We look at 11 crystals that contain oxygen in this table. The density and formation energy were calculated with PBE, using Quantum ESPRESSO.

| crystal | density (g/cm³) | formation energy (eV/atom) |
|---|---|---|
| BaCdPbO4 (I4mm) | 7.3 | −1.257 |
| AlAu2PbO4 (P-3m1) | 10.2 | −1.013 |
| LiNiIO6 (P312) | 4.6 | −0.720 |
| ZrHfPb2O6 (Cm) | 8.7 | −2.477 |
| VBO3 (R-3c) | 4.0 | −2.309 |
| MgGeO3 (R-3) | 4.8 | −2.084 |
| V3CrO6 (R3) | 5.0 | −2.145 |
| NaLuO2 (I4_1/amd) | 7.5 | −2.861 |
| SrMgO4 (I422) | 4.1 | −1.419 |
| Sr2InAgO4 (P4/mmm) | 5.3 | −1.780 |
| NbAlPb2O6 (Pmm2) | 8.3 | −2.122 |

Sort the crystals by the formation energy, and the density shows no clear pattern. The highest density belongs to AlAu2PbO4 (10.2 g/cm³). The lowest density belongs to VBO3 (4.0 g/cm³). Here is a pair with almost the same formation energy: MgGeO3 at −2.084 eV/atom, NbAlPb2O6 at −2.122 eV/atom. The density tells them apart. It is 4.8 g/cm³ for MgGeO3 and 8.3 g/cm³ for NbAlPb2O6.